## Overview of crystals that contain tin with calculated densities of states near the Fermi level

We calculate the densities of states near the Fermi level of 13 crystals that contain tin with optB86b-vdW, using VASP 6.6.1, and collect the values in the table below. The crystal structures come from a prior relaxation with PBEsol. The mean atomic mass column derives from the formula of each crystal, not from the calculations.

```
crystal,structure,mean atomic mass (u),DOS within 0.2 eV of the Fermi level (states/eV per atom)
Sr2RuSnO6,I4/m,49,0.50
AuPtSn8,C222,134,0.39
NiAg2Sn,P4/nmm,98,0.44
Au3Pd3Sn2,P-6m2,143,0.49
NbSn2SbO6,Pmm2,55,0.24
PtSnTe2S2,P2/m,106,0.24
Ni3Au3Sn2,R-3m,126,0.46
ZnCoSn2S4,P4/mmm,61,0.55
AgAu2Sn,Cmcm,155,0.30
Ag3Au3Sn2,P-6m2,144,0.27
GeSn2C,P6_3mc,81,0.22
Ni3Au3Sn2,P-6m2,126,0.58
CuAg2Sn,P2_1/m,99,0.25
```

We find no clear link between the mean atomic mass and the density of states near the Fermi level in this set. The 3 crystals that contain nickel have a mean density of states near the Fermi level of 0.49 states/eV per atom, the others a mean of 0.35 states/eV per atom. Of all entries, Ni3Au3Sn2 (P-6m2) reaches the highest density of states near the Fermi level (0.58 states/eV per atom), while GeSn2C shows the lowest (0.22 states/eV per atom).